**A table of work function and density of states near the Fermi level for films that contain oxygen**

Calculations with PBEsol, carried out in CP2K 2026.2, give the work function and density of states near the Fermi level of the 7 films that contain oxygen listed below. Structural relaxation had already been done with PBE, and the calculations use those structures.

| crystal | crystal structure | film | work function (eV) | DOS within 0.2 eV of the Fermi level (states/eV per atom) |
|---|---|---|---|---|
| CoPdO2(11-20) | R-3m | 7.2 Å | 4.629 | 0.603 |
| CuO(101) | P4_2/mmc | 7.7 Å | 5.546 | 0.697 |
| TiNbO4(100) | I-4m2 | 3.9 Å | 4.218 | 0.425 |
| PtIrO4(100) | P-42_1m | 6.9 Å | 6.800 | 0.817 |
| LiTiO2(100) | I4_1/amd | 4.1 Å | 1.964 | 0.542 |
| IrO2(100) | rutile | 6.8 Å | 6.327 | 0.809 |
| MnFeO2(001) | I4_1/amd | 4.5 Å | 3.631 | 0.493 |

A tendency can be seen for the density of states near the Fermi level to be higher in crystals whose work function is larger. Compared with LiTiO2(100), TiNbO4(100) has the larger work function (4.218 eV against 1.964 eV). Even so, its density of states near the Fermi level is lower: 0.425 states/eV per atom against 0.542 states/eV per atom. Of all the entries, PtIrO4(100) reaches the largest work function and LiTiO2(100) the smallest work function, at 6.800 eV and 1.964 eV respectively.